Calculated minimum direct gap and mean nearest-neighbour distance of crystals that contain aluminium

All values in the table are calculated. They cover the minimum direct gap and mean nearest-neighbour distance of 9 crystals that contain aluminium and come from RPBE runs in SIESTA.

<table>
<tr><th>crystal</th><th>structure</th><th>minimum direct gap (eV)</th><th>mean nearest-neighbour distance (Å)</th></tr>
<tr><td>AlBN2</td><td>P3m1</td><td>5.03</td><td>1.6572</td></tr>
<tr><td>LiAlO2</td><td>P4_12_12</td><td>4.52</td><td>1.8369</td></tr>
<tr><td>Sc2AlGaO6</td><td>R3</td><td>4.30</td><td>1.9697</td></tr>
<tr><td>ScAlN2</td><td>R3m</td><td>3.18</td><td>1.9722</td></tr>
<tr><td>YAlO3</td><td>cubic perovskite</td><td>3.51</td><td>2.0232</td></tr>
<tr><td>AlIn3N4</td><td>Pmm2</td><td>0.27</td><td>2.0629</td></tr>
<tr><td>La2AlBiO6</td><td>P-6m2</td><td>2.85</td><td>2.1903</td></tr>
<tr><td>GaAlP2</td><td>R3m</td><td>1.80</td><td>2.4012</td></tr>
<tr><td>GaAlAs2</td><td>R3m</td><td>0.70</td><td>2.5118</td></tr>
</table>

AlBN2 has the largest minimum direct gap in the table (5.03 eV), and AlIn3N4 the smallest minimum direct gap (0.27 eV). In most cases a crystal with a larger mean nearest-neighbour distance has a smaller minimum direct gap. Compare GaAlP2 and AlIn3N4: 2.4012 Å against 2.0629 Å for the mean nearest-neighbour distance, but 1.80 eV against 0.27 eV for the minimum direct gap, so the minimum direct gap of GaAlP2 is larger despite its larger mean nearest-neighbour distance.